### Tabulated density, mean nearest-neighbour distance and minimum direct gap of crystals that contain aluminium

For 13 crystals that contain aluminium, the density, mean nearest-neighbour distance and minimum direct gap were calculated with PBE in CP2K 2026.2. The values are collected in the following table.

| crystal | density (g/cm³) | mean nearest-neighbour distance (Å) | minimum direct gap (eV) |
|---|---|---|---|
| ScAlN2 (I4_1/amd) | 4.1 | 2.0469 | 1.03 |
| Ti2AlCuO6 (R3) | 4.7 | 1.9112 | 1.04 |
| ZnAlInO4 (R3m) | 5.5 | 1.9702 | 1.69 |
| YAlO3 (Pnma) | 5.2 | 1.9883 | 5.78 |
| ZrAl2PbO6 (P4/mmm) | 7.1 | 2.0077 | 2.64 |
| AlBAs2 (P-4m2) | 4.2 | 2.2413 | 0.80 |
| Al3NO3 (R-3m) | 3.6 | 1.8643 | 4.09 |
| Al2InBN4 (P3m1) | 4.5 | 1.8034 | 1.07 |
| AlGaSbP (R3m) | 4.1 | 2.4701 | 0.25 |
| Al2GaSb3 (I-4m2) | 4.5 | 2.7016 | 0.59 |
| Al2GaN3 (P-3m1) | 5.2 | 2.0585 | 3.72 |
| Al2GaP3 (Imm2) | 2.9 | 2.3841 | 1.99 |
| AlIn3N4 (C2/m) | 7.4 | 2.2087 | 0.60 |

No clear trend connects the density with the mean nearest-neighbour distance among these crystals. Among these crystals, AlIn3N4 has the highest density, at 7.4 g/cm³, and Al2GaP3 the lowest, at 2.9 g/cm³.